## The volume per atom and net spin moment per atom of crystals that contain cobalt

The following table gives calculated volume per atom and net spin moment per atom for 13 crystals that contain cobalt. The calculations used PBE as implemented in VASP 6.6.1. The mean atomic mass is determined by the formula and is independent of the calculations.

| crystal | structure | mean atomic mass (u) | volume per atom (Å³) | net moment per atom (μB) |
|---|---|---|---|---|
| La12InCo6 | Im-3 | 112.39 | 27.7 | 0.000 |
| LaIn2Co9 | P4/mbm | 74.91 | 14.2 | 0.988 |
| K4Co7Pb2 | R-3m | 75.64 | 25.9 | 0.000 |
| V2Co3Rh | P6_3/mmc | 63.60 | 12.3 | 0.000 |
| Y3Co3As4 | I-43d | 74.32 | 18.5 | 0.223 |
| Zr2CoAsP | P6_3/mmc | 69.46 | 16.8 | 0.100 |
| Ti2CoNi2As4 | Cmce | 63.53 | 14.5 | 0.000 |
| LuSc2CoSi3 | C2/m | 58.30 | 17.3 | 0.000 |
| LaIn2Co | Cmcm | 106.87 | 23.5 | 0.064 |
| Lu2Co21B6 | Fm-3m | 56.98 | 10.3 | 0.747 |
| TaCrCo | Amm2 | 97.29 | 13.2 | 0.000 |
| YFe2Co2Ge2 | Pnnm | 66.25 | 14.5 | 0.926 |
| Ta3Co5B2 | P4/mbm | 85.91 | 11.5 | 0.005 |

No consistent trend connects the net spin moment per atom with the volume per atom in this table.